**Crystals that contain arsenic: mean nearest-neighbour distance and band gap**

This screening covers 17 crystals that contain arsenic. For each crystal, the mean nearest-neighbour distance and band gap were computed at the PBEsol+D3 level using GPAW.

```
crystal            structure  mean nearest-neighbour distance (Å)  band gap (eV)
Cu3AsS4                P-43m                               2.2433          0.000
AlAs               rock salt                               2.6120          0.000
InAs             zinc blende                               2.6164          0.000
MgSiAs2                 P3m1                               2.3676          0.000
Ga4AsN3                P-43m                               2.0637          0.000
In2AsP                  P3m1                               2.5576          0.160
ZnBeSn2As4             I-42m                               2.3567          0.174
Zn2GeSnAs4               I-4                               2.4403          0.175
Al3Sb2As                P3m1                               2.5494          0.487
Li2Mg2BiAs             P-4m2                               2.7272          0.526
GaIn2AsP2               Imm2                               2.4334          0.611
Al3SbAs2                P3m1                               2.4803          0.662
Zn3Al3SbAs2Se3            Cm                               2.4302          0.981
Ga4AsP3                P-43m                               2.3777          1.198
LiMgAs          half-Heusler                               2.6433          1.225
AlGaAsP                  R3m                               2.3815          1.246
Al6AsP5                 P3m1                               2.3704          1.505
```

Of all crystals listed, Li2Mg2BiAs has the largest mean nearest-neighbour distance (2.7272 Å). Ga4AsN3 has the smallest mean nearest-neighbour distance (2.0637 Å). No clear trend links the mean nearest-neighbour distance to the band gap here. In mean nearest-neighbour distance, ZnBeSn2As4 and AlGaAsP are almost the same, with 2.3567 Å and 2.3815 Å. In band gap, they differ markedly, with 0.174 eV and 1.246 eV. PBEsol+D3 usually underestimates band gaps compared with measurement. Some of these crystals exist only on paper. Calculations of this kind do not show whether all of them can be made.